**Results for arsenic-doped crystals: gap between filled and empty levels and maximum atomic spin moment**

This memo reports the gap between filled and empty levels and maximum atomic spin moment of 14 arsenic-doped crystals. All values were calculated with r2SCAN+rVV10 using the unnamed code.

```
crystal     crystal structure                      defect  gap between filled and empty levels (eV)  max. spin moment of an atom (μB)
Ca2SnO4                  Pbam  As-doped, cell of 28 atoms                                      0.56                              0.48
Ga2TeS2                I4_1md  As-doped, cell of 30 atoms                                      0.86                              0.45
ThSeO                  P4/nmm  As-doped, cell of 24 atoms                                      0.00                              0.41
ZnGa2S4                 P-42m  As-doped, cell of 28 atoms                                      0.87                              0.40
BaTiO3                   Amm2  As-doped, cell of 40 atoms                                      0.32                              0.40
ZnS                    P6_3mc  As-doped, cell of 32 atoms                                      0.00                              0.37
MgO                 rock salt  As-doped, cell of 54 atoms                                      0.00                              0.36
TiZnO3                    R3c  As-doped, cell of 40 atoms                                      0.85                              0.33
Pt2Sn3S10                C2/m  As-doped, cell of 45 atoms                                      0.13                              0.33
PbTiO3                   P4mm  As-doped, cell of 30 atoms                                      0.00                              0.31
ZnAlNO                 Pmc2_1  As-doped, cell of 32 atoms                                      0.33                              0.30
ZnAl2O4                spinel  As-doped, cell of 28 atoms                                      1.05                              0.28
WMo2Te4Se2              P-6m2  As-doped, cell of 36 atoms                                      0.00                              0.17
WO3                    P4/nmm  As-doped, cell of 32 atoms                                      0.00                              0.12
```

Averaged over the 5 crystals that contain zinc, the gap between filled and empty levels is 0.62 eV. For the others, the average is 0.21 eV. The values of maximum atomic spin moment do not follow those of gap between filled and empty levels in any recognizable pattern here.